The table lists the density of states near the Fermi level and work function of 14 films with (10-10) faces. All values were calculated with PBE in CP2K 2026.2. The atomic positions and cells were relaxed with LDA before this step.

| crystal | crystal structure | film | DOS within 0.2 eV of the Fermi level (states/eV per atom) | work function (eV) |
|---|---|---|---|---|
| CuPtSn2(10-10) | P-3m1 | 3.5 Å | 0.43 | 4.35 |
| Hf3CN2(10-10) | P-3m1 | 8.3 Å | 0.35 | 3.86 |
| TiS(10-10) | NiAs type | 11.0 Å | 0.81 | 3.97 |
| Nb2CN(10-10) | R-3m | 3.6 Å | 0.49 | 3.50 |
| NbN(10-10) | NiAs type | 7.6 Å | 0.44 | 3.48 |
| AgAuSn2(10-10) | P-3m1 | 14.9 Å | 0.41 | 4.20 |
| WMo2(10-10) | CdI2 type | 7.6 Å | 0.86 | 4.13 |
| LiFeS2(10-10) | P-3m1 | 5.8 Å | 0.42 | 4.92 |
| Mo3P2C(10-10) | – | 8 Å, C at the surface | 0.61 | 4.20 |
| Ag2F(10-10) | CdI2 type | 7.5 Å | 0.15 | 4.76 |
| MoP(10-10) | – | 8 Å, P at the surface | 0.64 | 4.81 |
| Nb2GaC(10-10) | P6_3/mmc | 13.4 Å | 0.52 | 4.08 |
| TiMoN2(10-10) | P-3m1 | 9.7 Å | 0.44 | 4.10 |
| GeSn(10-10) | NiAs type | 10.1 Å | 0.43 | 4.13 |

No consistent relation between the work function and the density of states near the Fermi level appears in this set. A close work function does not imply a close density of states near the Fermi level. For WMo2(10-10) the values are 4.13 eV and 0.86 states/eV per atom. For Nb2GaC(10-10) they are 4.08 eV and 0.52 states/eV per atom. LiFeS2(10-10) has the largest work function in the table, 4.92 eV. NbN(10-10) has the smallest work function, 3.48 eV.